Calculations with PET-MAD-S 1.6, run in UPET, gave the mean nearest-neighbour distance and surface energy of 17 films that contain aluminium, which are listed in the table.

```
crystal            crystal structure    film  mean nearest-neighbour distance (Å)  surface energy (J/m²)
AlAgSeS(010)                      Cc   4.2 Å                                 2.33                    0.4
Al2GaSbAs2(11-20)               P3m1   8.4 Å                                 2.48                    0.7
Al2Ga3As5(100)                  Imm2   6.1 Å                                 2.44                    0.8
GaAlAs2(100)                  Pmn2_1   6.1 Å                                 2.44                    0.8
Al3GaAs3P(11-20)                 R3m  10.0 Å                                 2.40                    0.8
AlInTeC(11-20)                   R3m   5.8 Å                                 2.15                    0.9
Al3Ga2AsP4(010)                   Cm   7.8 Å                                 2.34                    0.9
Al7Ga(11-20)                    R-3m   6.9 Å                                 2.76                    1.0
Zn2Al3(001)                     Immm  14.1 Å                                 2.75                    1.1
Al4Cu(010)                      Immm   7.7 Å                                 2.65                    1.2
Al2Pt(110)              antifluorite  12.6 Å                                 2.51                    1.4
Al4CuRu(11-20)                  R-3m   8.2 Å                                 2.44                    1.4
AlB2N3(010)                       Cm   7.9 Å                                 1.52                    1.5
Al3Cu2(10-10)                  P-3m1  14.4 Å                                 2.45                    1.7
TiAl2(010)                      Cmmm  18.2 Å                                 2.72                    1.7
ZrAl2(10-10)                P6_3/mmc   4.6 Å                                 2.73                    1.8
AlB2(11-20)                   P6/mmm   9.0 Å                                 1.92                    2.4
```

Comparing the mean nearest-neighbour distance with the surface energy gave no clear pattern for the crystals in the table.